For 7 films that contain silver we calculated the ionisation energy, surface energy and electron affinity with r2SCAN+D4 in the unnamed code, and the table collects the results.

```
crystal            crystal structure    film  ionisation energy (eV)  surface energy (J/m²)  electron affinity (eV)
Ag2O3(110)                      Fdd2  16.2 Å                     6.3                  1.772                   6.069
AgGaS2(110)                    I-42d  10.0 Å                     6.2                  0.585                   4.065
Ag2S3(100)                      Fdd2   9.0 Å                     5.6                  0.501                   4.603
KAg2AsO4(100)                  I-42m  14.7 Å                     5.4                  0.511                   4.550
InAg2BS4(100)                    I-4  11.1 Å                     5.1                  0.834                   3.588
Ga2AgAsSe2(100)                I-4m2   8.0 Å                     4.5                  0.594                   4.502
Li4CuAgSb2(11-20)                R3m   6.9 Å                     3.5                  0.660                   3.256
```

The electron affinity is largest for Ag2O3(110) (6.069 eV) and smallest for Li4CuAgSb2(11-20) (3.256 eV). In general, a larger electron affinity comes with a higher ionisation energy in this table, with some exceptions. One pair that breaks the pattern is KAg2AsO4(100) and AgGaS2(110). The electron affinity of KAg2AsO4(100) is 4.550 eV and that of AgGaS2(110) is 4.065 eV, yet the ionisation energy of KAg2AsO4(100), 5.4 eV, is lower than the 6.2 eV of AgGaS2(110).